**Computed formation energy, density and volume per atom of crystals that contain copper**

Here you will find calculated values of the formation energy, density and volume per atom for 16 crystals that contain copper. The calculations were done with MACE-MPA-0+D3(BJ) in MACE. Please keep in mind that the mean atomic mass follows from the formula alone and did not come out of the calculations.

| crystal | structure | mean atomic mass (u) | formation energy (eV/atom) | density (g/cm³) | volume per atom (Å³) |
|---|---|---|---|---|---|
| CuBiSCl2 | Cmcm | 75 | -0.7559 | 5.8 | 21.45 |
| NbCu3Se4 | P-43m | 75 | -0.4416 | 5.7 | 21.92 |
| AlCuS2 | R-3m | 39 | -0.7912 | 3.6 | 17.98 |
| CsCuO | Cmcm | 71 | -1.0272 | 4.7 | 24.98 |
| InCuSeS | Cc | 72 | -0.4756 | 5.3 | 22.67 |
| CuSiO3 | Ibam | 28 | -1.9707 | 4.0 | 11.51 |
| CuBiSeCl2 | Cmcm | 84 | -0.6834 | 6.2 | 22.76 |
| ScInCu2O4 | P312 | 44 | -1.8670 | 5.4 | 13.47 |
| VCu3S4 | P-43m | 46 | -0.5978 | 4.1 | 18.85 |
| CuAgS | Cmcm | 68 | -0.1051 | 6.3 | 17.94 |
| ZnCu2GeTe4 | I-4 | 97 | -0.1052 | 6.0 | 27.00 |
| CuBiTeCl2 | Cmcm | 94 | -0.5567 | 6.3 | 24.85 |
| Cu2HgSiTe4 | I-42m | 108 | -0.0491 | 6.5 | 27.74 |
| VCu3Se4 | P-43m | 70 | -0.4073 | 5.6 | 20.70 |
| InCuO2 | P6_3/mmc | 53 | -1.2702 | 6.2 | 14.04 |
| AlInCu2O4 | P2/m | 42 | -1.6905 | 5.8 | 11.98 |

There is a tendency, with some exceptions, for the mean atomic mass to be higher in crystals where the formation energy is higher. CuAgS and CuBiSeCl2 go against this tendency. The formation energy of CuAgS (-0.1051 eV/atom) is higher than that of CuBiSeCl2 (-0.6834 eV/atom), yet its mean atomic mass (68 u) is lower than the mean atomic mass of CuBiSeCl2 (84 u).

The series CuBiSCl2 -0.7559 eV/atom, CuBiSeCl2 -0.6834 eV/atom, CuBiTeCl2 -0.5567 eV/atom replaces one element by the next heavier member of its group each time. The formation energy increases at each step. Among the crystals, 5 contain oxygen. Their mean formation energy is -1.5651 eV/atom, compared with -0.4517 eV/atom for the others. Cu2HgSiTe4 has the highest formation energy in this set, -0.0491 eV/atom, while CuSiO3 has the lowest, -1.9707 eV/atom.